The following 6 crystals that contain antimony were calculated with optB88-vdW, using SIESTA. For each crystal the table shows the shear modulus and longitudinal speed of sound.

```
crystal             shear modulus (GPa)  longitudinal speed of sound (km/s)
InBSbP (R3m)                       42.6                                 5.0
In4Sb3P (P-43m)                    19.9                                 3.6
GaInSbP (R3m)                      28.6                                 4.3
K2SrSb2O7 (I4/mmm)                 51.5                                 5.7
AlSb (zinc blende)                 28.8                                 4.7
GaInSb2 (P-4m2)                    21.1                                 3.6
```

The longitudinal speed of sound and the shear modulus tend to go together in this table: a higher longitudinal speed of sound usually comes with a higher shear modulus.